### Calculated maximum zone-centre phonon frequency without LO shift, minimum optical phonon frequency and volume per atom for crystals that contain lead

This table gathers the maximum zone-centre phonon frequency without LO shift, minimum optical phonon frequency and volume per atom of 19 crystals that contain lead, all computed at the SevenNet-0 level with SevenNet 0.13.0.

| crystal | structure | max. phonon at Γ, no LO shift (cm⁻¹) | min. optical phonon at Γ (cm⁻¹) | volume per atom (Å³) |
|---|---|---|---|---|
| GePbSe4 | Cmmm | 205 | -55 | 28.76 |
| Cd3PbS4 | R3m | 269 | 14 | 28.16 |
| CdPbS2 | P4/mmm | 168 | -57 | 24.12 |
| Sc4ZnPb | P-6m2 | 200 | 30 | 22.61 |
| GePb4C3 | P-43m | 385 | 39 | 22.55 |
| Tl2SnPbF6 | P4/mmm | 368 | -135 | 21.82 |
| Ba2TiPbO6 | P4mm | 664 | 61 | 15.08 |
| Sr2SnPbO6 | P4mm | 656 | 39 | 14.99 |
| Au2PdPbO4 | I-4m2 | 449 | -220 | 14.70 |
| Ba2TiPbO6 | Fm-3m | 644 | 64 | 14.68 |
| CaZrNbPbO6 | F-43m | 758 | -164 | 14.14 |
| LiAlPb2O6 | Pmm2 | 815 | -190 | 13.96 |
| Ru2Pb3O7 | I4/mmm | 470 | -132 | 13.87 |
| SnPb2O6 | C2/m | 561 | 77 | 13.61 |
| Sc2ZrPbO6 | R32 | 685 | -243 | 13.16 |
| Sn3PbO8 | Cmmm | 665 | 89 | 13.09 |
| Sc2HfPbO6 | P4/mmm | 849 | -255 | 12.90 |
| ZrFe2PbO6 | R32 | 665 | -239 | 12.06 |
| FePbCO2 | P4/mmm | 473 | -147 | 11.87 |

A larger volume per atom usually goes along with a lower maximum zone-centre phonon frequency without LO shift, although the pattern is not strict. One departure from the rule concerns CaZrNbPbO6 and FePbCO2. Although CaZrNbPbO6 has the larger volume per atom (14.14 Å³, compared with 11.87 Å³), its maximum zone-centre phonon frequency without LO shift of 758 cm⁻¹ is higher than the 473 cm⁻¹ of FePbCO2. The comparison of Ba2TiPbO6 (P4mm) with Ru2Pb3O7 yields a further exception. Here Ba2TiPbO6 (P4mm) shows the larger volume per atom, 15.08 Å³ against 13.87 Å³ for Ru2Pb3O7, and still its maximum zone-centre phonon frequency without LO shift is higher, namely 664 cm⁻¹ rather than 470 cm⁻¹. In the table of phonon frequencies, a negative value stands for an imaginary frequency. Its presence means that the structure is not stable in this form.